**Calculated lattice parameter a and net spin moment per atom outside the frozen 4f shells of crystals of space group Im-3m that contain cobalt**

This memo collects calculated lattice parameter a and net spin moment per atom outside the frozen 4f shells for 9 crystals of space group Im-3m that contain cobalt. The calculations were run with PBE in VASP. The mean atomic mass in the table is not a result of the calculations. It follows directly from the formula.

| crystal | mean atomic mass (u) | a (Å) | net moment per atom, without frozen 4f (μB) |
|---|---|---|---|
| Sm3Zn2Co6 | 85 | 8.98 | 0.480 |
| Dy3Ga2Co6 | 89 | 8.87 | 0.415 |
| Dy3Co6Si2 | 82 | 8.71 | 0.369 |
| Er3Co6Si2 | 83 | 8.67 | 0.359 |
| Er4Ga6Co7 | 88 | 8.14 | 0.095 |
| Tm4Al6Ga6Co | 77 | 8.52 | 0.000 |
| Er4CoSi12 | 63 | 8.23 | 0.000 |
| Ho4Al12Co | 61 | 8.56 | 0.000 |
| Ho4Ga12Co | 91 | 8.55 | 0.000 |

In most cases, a larger net spin moment per atom outside the frozen 4f shells goes together with a larger lattice parameter a. One exception: Er4Ga6Co7 has a larger net spin moment per atom outside the frozen 4f shells than Ho4Al12Co (0.095 μB against 0.000 μB), while the lattice parameter a of Er4Ga6Co7 is smaller (8.14 Å against 8.56 Å).